### Table of volume per atom and effective hole mass for crystals of space group Cm

The table lists volume per atom and effective hole mass for 14 crystals of space group Cm, calculated with PBEsol in VASP 6.6.1.

| crystal | volume per atom (Å³) | hole mass (mₑ) |
|---|---|---|
| ZnCd2HgTe4 | 32.63 | 0.075 |
| Al2Ga2Sb3As | 27.28 | 0.095 |
| AlGa2As3 | 22.77 | 0.118 |
| MnZnCd2Te4 | 31.54 | 0.155 |
| Al3Sb2As | 27.07 | 0.189 |
| AlGa4InAs2P4 | 21.76 | 0.198 |
| Al6Sb2As3P | 24.44 | 0.235 |
| Al4SbAsP2 | 23.08 | 0.254 |
| MgZn3Se4 | 23.35 | 0.315 |
| Al5Sb2As3 | 25.33 | 0.319 |
| Mg2Zn4Te3S3 | 24.75 | 0.320 |
| Zn4CdSeS4 | 20.87 | 0.326 |
| GaBiO3 | 12.93 | 0.850 |
| MgTaVO6 | 11.63 | 2.114 |

- ZnCd2HgTe4 has the largest volume per atom (32.63 Å³), MgTaVO6 the smallest volume per atom (11.63 Å³).
- As the effective hole mass rises, the volume per atom mostly falls.
- Al5Sb2As3 is an exception: its effective hole mass is larger than that of AlGa2As3 (0.319 mₑ against 0.118 mₑ), yet its volume per atom is larger (25.33 Å³ against 22.77 Å³).
- Likewise, Mg2Zn4Te3S3 has a larger effective hole mass than AlGa4InAs2P4 (0.320 mₑ against 0.198 mₑ), and its volume per atom (24.75 Å³) is nonetheless larger than that of AlGa4InAs2P4 (21.76 Å³).
- The 3 crystals that contain tellurium have a mean volume per atom of 29.64 Å³, the others one of 21.86 Å³.